A table of volume per atom and formation energy for crystals that contain magnesium

Here we summarize SevenNet-l3i5+D3(BJ) calculations in SevenNet 0.13.0 of the volume per atom and formation energy for 16 crystals that contain magnesium. Only the mean atomic mass is not a calculated result. It is obtained from the chemical formula.

```
crystal         structure  mean atomic mass (u)  volume per atom (Å³)  formation energy (eV/atom)
MgGeO3               Cmcm                  29.0                   9.2                      -2.111
Mg4ZnO5              Immm                  24.3                   9.4                      -2.547
Mg3ZnO4              C2/m                  25.3                   9.5                      -2.474
Mg2ZnO3            P2_1/m                  27.0                   9.5                      -2.350
Mg2SiCO6              R32                  18.5                  10.1                      -2.304
Mg4ZnCdO6              Pm                  30.9                  10.1                      -2.260
Mg2GeSnO6              R3                  33.6                  10.5                      -2.170
Mg3Ti2ZnSi2O12         P1                  24.1                  11.0                      -2.741
MgSc2SnO6            Imm2                  32.9                  12.0                      -2.732
MgZn2O3              Imm2                  33.8                  12.1                      -1.861
MgCd4O5               R3m                  55.4                  15.8                      -1.309
Mg7Se2S5            I-4m2                  34.9                  23.3                      -1.420
MgTiS3               P4mm                  33.7                  23.9                      -1.106
BaMgTeSe              R3m                  92.1                  29.7                      -1.447
Mg2SbI                R3m                  74.3                  33.3                      -0.595
MgB2I8              P-3m1                  96.5                  38.7                      -0.441
```

- In this table, MgB2I8 has the highest formation energy, at -0.441 eV/atom, and Mg3Ti2ZnSi2O12 the lowest, at -2.741 eV/atom.
- As a rule, the formation energy is higher where the mean atomic mass is higher, with some exceptions.
- The trend does not hold for MgSc2SnO6 and Mg2SiCO6. With 32.9 u against 18.5 u, MgSc2SnO6 has the higher mean atomic mass, and still its formation energy, at -2.732 eV/atom, is lower than that of Mg2SiCO6, at -2.304 eV/atom.
- BaMgTeSe and MgTiS3 also go against the tendency. The mean atomic mass of BaMgTeSe is higher (92.1 u against 33.7 u), but its formation energy (-1.447 eV/atom) is lower than that of MgTiS3 (-1.106 eV/atom).